Table of Debye temperature, Young's modulus and formation energy for crystals of space group Cmcm

Listed below are 10 crystals of space group Cmcm with their Debye temperature, Young's modulus and formation energy. The values were calculated in VASP 6.6.1 at the r2SCAN level.

| crystal | elastic Debye temperature (K) | Young's modulus (GPa) | formation energy (eV/atom) |
|---|---|---|---|
| TiAl2O5 | 818 | 271 | -3.349 |
| VAlO4 | 679 | 187 | -2.877 |
| MgSO4 | 647 | 140 | -2.153 |
| ScVO4 | 548 | 130 | -3.155 |
| NbSi | 537 | 270 | -0.610 |
| MgVO3 | 489 | 99 | -2.856 |
| HfSi2 | 456 | 239 | -0.558 |
| HfSi | 404 | 250 | -0.850 |
| Hf3AlN | 398 | 269 | -1.092 |
| BiCN2F | 346 | 105 | -0.585 |

The highest formation energy in the table, -0.558 eV/atom, was found for HfSi2. The lowest, -3.349 eV/atom, was found for TiAl2O5. Where the Debye temperature was higher, the formation energy was usually lower. NbSi and Hf3AlN went against this. With a Debye temperature of 537 K, NbSi exceeded Hf3AlN, at 398 K, yet the formation energy of NbSi was -0.610 eV/atom and thus higher than the -1.092 eV/atom of Hf3AlN. Splitting the table into the 5 crystals that contain oxygen and the rest gave mean formation energies of -2.878 eV/atom and -0.739 eV/atom.